Change in volume per atom and distance to the site's neighbours of tungsten-doped crystals that contain nitrogen

The table below lists the change in volume per atom and distance to the site's neighbours of 11 tungsten-doped crystals that contain nitrogen, calculated with PET-OMat-S in UPET.

| crystal | crystal structure | defect | change in volume (%) | mean distance to neighbours (Å) |
|---|---|---|---|---|
| ZrHfVN3 | P3m1 | W-doped, cell of 24 atoms | -1.602 | 2.248 |
| ZrN | rock salt | W-doped, cell of 32 atoms | -1.206 | 2.272 |
| Hf7TiC4N4 | Pmm2 | W-doped, cell of 32 atoms | -1.030 | 2.261 |
| Zr2HfCN2 | I4mm | W-doped, cell of 30 atoms | -0.947 | 2.298 |
| Ta2NbN3 | P-6 | W-doped, cell of 36 atoms | -0.483 | 2.162 |
| TaNb3N4 | P-6m2 | W-doped, cell of 32 atoms | -0.362 | 2.207 |
| MoN | P6_3/mmc | W-doped, −0.8% biaxial strain in the (0001) plane, cell of 32 atoms | 0.119 | 2.131 |
| HfTiN2 | Pmmn | W-doped, cell of 32 atoms | 0.126 | 2.227 |
| CrMo3N4 | P-6m2 | W-doped, cell of 32 atoms | 0.147 | 2.184 |
| TiSiN2 | R-3m | W-doped, cell of 28 atoms | 0.850 | 2.245 |
| VFeN2 | P-4m2 | W-doped, cell of 32 atoms | 1.063 | 1.950 |

We can see a general tendency here: where the change in volume per atom is larger, the distance to the site's neighbours is mostly smaller. Looking closely, W-doped TiSiN2 and W-doped Ta2NbN3 do not fit the pattern. The change in volume per atom is 0.850 % for W-doped TiSiN2 and -0.483 % for W-doped Ta2NbN3, while the distance to the site's neighbours is 2.245 Å for W-doped TiSiN2 and 2.162 Å for W-doped Ta2NbN3, so the distance to the site's neighbours of W-doped TiSiN2 is larger. Among the crystals, 3 contain zirconium. Their distance to the site's neighbours averages 2.273 Å, and that of the others averages 2.171 Å.